The values below are calculated, not measured. They give the Poisson's ratio, mean nearest-neighbour distance and elastic constant C12 of 16 crystals of space group Pm-3m, from MACE-MPA-0 runs in MACE 0.3.16.

| crystal | Poisson's ratio | mean nearest-neighbour distance (Å) | C12 (GPa) |
|---|---|---|---|
| Hf3CrN4 | 0.3083 | 2.234 | 156 |
| ZrV3N4 | 0.3309 | 2.135 | 146 |
| GaFe3C | 0.2952 | 2.047 | 132 |
| TiIn3N4 | 0.2963 | 2.315 | 131 |
| ZrTi3N4 | 0.2715 | 2.183 | 123 |
| HfIn3N4 | 0.3098 | 2.346 | 122 |
| Ti4O | 0.3370 | 2.223 | 122 |
| ZrIn3N4 | 0.3082 | 2.360 | 120 |
| Mg3CdO4 | 0.2654 | 2.221 | 99 |
| Mn3InC | 0.2583 | 2.159 | 89 |
| Sc3InN | 0.1878 | 2.423 | 62 |
| Y3MgO | 0.2587 | 2.623 | 53 |
| Zn4Se3S | 0.2869 | 2.651 | 52 |
| SrEu3O4 | 0.2236 | 2.560 | 47 |
| Y3AlO | 0.2085 | 2.577 | 40 |
| Yb3SnO | 0.1848 | 2.594 | 37 |

Ti4O has the highest Poisson's ratio in the table, 0.3370. Yb3SnO has the lowest, 0.1848. The elastic constant C12 and the Poisson's ratio tend to rise together. A higher elastic constant C12 usually comes with a higher Poisson's ratio. Among the departures from this tendency is GaFe3C. Its elastic constant C12 of 132 GPa exceeds the 122 GPa of HfIn3N4, whereas its Poisson's ratio (0.2952) is lower than the 0.3098 found for HfIn3N4. Hf3CrN4 and Ti4O also break the trend. The elastic constant C12 of Hf3CrN4 is higher, at 156 GPa against 122 GPa. But the Poisson's ratio of Hf3CrN4 is lower, at 0.3083 against 0.3370. Compare ZrTi3N4 with Ti4O. Their elastic constant C12 is close, 123 GPa and 122 GPa. But the Poisson's ratio is 0.2715 for ZrTi3N4 and 0.3370 for Ti4O.